**Table of change in volume per atom and distance to the site's neighbours for point defects in crystals that contain tungsten**

This table holds change in volume per atom and distance to the site's neighbours for 12 point defects in crystals that contain tungsten, each obtained from r2SCAN calculations run in the unnamed code.

| crystal | crystal structure | defect | change in volume (%) | mean distance to neighbours (Å) |
|---|---|---|---|---|
| NbWMo | P3m1 | Ti-doped, cell of 27 atoms | −0.5 | 2.77 |
| Ta2W3Si8Ge2 | Fmm2 | 16.7% Bi | 1.7 | 2.77 |
| W | bcc | Ti-doped, cell of 32 atoms | −0.1 | 2.75 |
| W2MoSi4Ge2 | Imm2 | As-doped, cell of 27 atoms | 0.9 | 2.68 |
| WSi2 | P6_222 | 5.56% As | 1.2 | 2.66 |
| TaW2Si6 | C2/m | V-doped, cell of 45 atoms | −0.8 | 2.59 |
| Ta2WMoP4 | Amm2 | As-doped, cell of 24 atoms | 0.9 | 2.55 |
| WN | WC type | 25% Sb | 10.9 | 2.37 |
| TaWO4 | Cmmm | 3.12% Br | 2.7 | 2.37 |
| TaNb2WO8 | Cmm2 | 25% Sb | 3.3 | 2.29 |
| TaWN2 | Pmm2 | 16.7% C | 0.4 | 2.20 |
| WMoSi4C6 | P3m1 | B-doped, cell of 48 atoms | −1.3 | 1.76 |

No clear relation between distance to the site's neighbours and change in volume per atom appears in this table. The change in volume per atom ranges from −1.3 % for B-doped WMoSi4C6 to 10.9 % for WN with 25% Sb.